For 13 crystals that contain silicon, I calculated the mean nearest-neighbour distances with SevenNet-l3i5 in SevenNet, and the results are in the table below. The mean atomic mass in the table is not a calculated result. It follows directly from the formula.

```
crystal             mean nearest-neighbour distance (Å)  mean atomic mass (u)
VNi2Pd3SiGe2 (Pm)                                  2.43                  73.4
Ti2NiPtSi4 (Pm)                                    2.43                  57.7
Mn2CdNi4Si (R-3m)                                  2.42                  60.6
TiSi3O8 (P3)                                       1.64                  21.7
ZrSiO4 (I4_1/a)                                    1.75                  30.6
Pt4Si3Ge (Pm)                                      2.45                 117.2
SiGe3O8 (C2)                                       1.71                  31.2
ZrTiSi4 (F222)                                     2.62                  41.9
Ta2NbSi9C12 (P31m)                                 1.92                  35.5
SiGe2 (P3m1)                                       2.43                  57.8
SnSiO4 (F-43m)                                     1.67                  35.1
TiV3Co4Si4 (Pm)                                    2.35                  45.7
SiSn3 (P-4m2)                                      2.69                  96.1
```

The largest mean nearest-neighbour distance belongs to SiSn3 (2.69 Å), while TiSi3O8 has the smallest (1.64 Å). Crystals with a higher mean atomic mass mostly have a larger mean nearest-neighbour distance as well, though not in every case. Mn2CdNi4Si and ZrTiSi4 go the other way. The mean atomic mass is 60.6 u for Mn2CdNi4Si and 41.9 u for ZrTiSi4, so higher for Mn2CdNi4Si, but the mean nearest-neighbour distance of Mn2CdNi4Si is smaller, 2.42 Å against 2.62 Å.

Calculations of this kind don't show whether all of these crystals can actually be made, and some of them exist only on paper.